The volume per atom, density and band gap shown here were calculated for 7 crystals that contain aluminium with SIESTA 5.4.2 at the PBEsol level. The mean atomic mass is not a calculated result. It follows from the chemical formula.

| crystal | structure | volume per atom (Å³) | mean atomic mass (u) | density (g/cm³) | band gap (eV) |
|---|---|---|---|---|---|
| RbAlO2 | Fd-3m | 16.451 | 36 | 3.645 | 3.3 |
| Y2AlGa2N5 | R-3m | 11.248 | 41 | 6.116 | 0.9 |
| AlGa3P4 | Cm | 20.511 | 45 | 3.643 | 1.5 |
| TaAlO4 | Pc | 9.736 | 45 | 7.730 | 3.1 |
| Ti2TaAl6 | C222 | 16.539 | 49 | 4.893 | 0.0 |
| TaNb2AlCo8 | Cm | 11.947 | 72 | 10.022 | 0.0 |
| AlGa2As3 | P3m1 | 23.278 | 65 | 4.651 | 0.7 |

For most crystals, the higher the mean atomic mass, the smaller the band gap. Compare TaAlO4 and Y2AlGa2N5. With 45 u, the mean atomic mass of TaAlO4 is higher than the 41 u of Y2AlGa2N5, yet its band gap, 3.1 eV, is larger than 0.9 eV.